Computed maximum shift of a host atom, outward shift of the neighbours and defect formation energy of point defects in crystals that contain arsenic

This table lists the maximum shift of a host atom, outward shift of the neighbours and defect formation energy of 8 point defects in crystals that contain arsenic, as calculated with PBE+D3(BJ) in GPAW.

```
crystal     crystal structure                                                                defect  max. shift of a host atom (Å)  mean outward shift of neighbours (Å)  defect formation energy (eV)
As2Se3                   C2/m                            Se vacancy (site 3 of 3), cell of 29 atoms                            0.4                                -0.110                           1.3
Al2AsP                  P-4m2                                   As-on-Al antisite, cell of 32 atoms                            0.2                                 0.134                           2.4
TiAsCl                   P3m1  As vacancy, +1% biaxial strain in the (0001) plane, cell of 26 atoms                            0.4                                 0.385                           2.1
As2S3                    C2/m                            As vacancy (6-fold site), cell of 29 atoms                            0.4                                 0.004                           2.3
As4P                       Cm                            As vacancy (site 3 of 8), cell of 29 atoms                            0.2                                -0.051                           1.4
AlGa2AsP2                P3m1            Al-on-Ga antisite (next to 3 As and 1 P), cell of 24 atoms                            0.0                                -0.013                          -0.3
ZrTiAs2Br2               P2/m                                          Ti vacancy, cell of 23 atoms                            0.6                                 0.094                           1.5
AlGaInAs3                P3m1                                   Al-on-Ga antisite, cell of 24 atoms                            0.0                                -0.014                          -0.2
```

Defect formation energy ranges from -0.3 eV for the Al-on-Ga antisite in AlGa2AsP2 to 2.4 eV for the As-on-Al antisite in Al2AsP. In most cases, the crystals whose outward shift of the neighbours is larger also have a higher defect formation energy. Not every pair follows this. For the Al-on-Ga antisite in AlGa2AsP2, the outward shift of the neighbours is larger than for the Se vacancy in As2Se3 (-0.013 Å against -0.110 Å), but the defect formation energy is lower (-0.3 eV against 1.3 eV). The 3 crystals that contain aluminium have a mean defect formation energy of 0.6 eV, the others one of 1.7 eV. Here the defects carry no charge, and atoms are exchanged with the pure elements in computing their energies.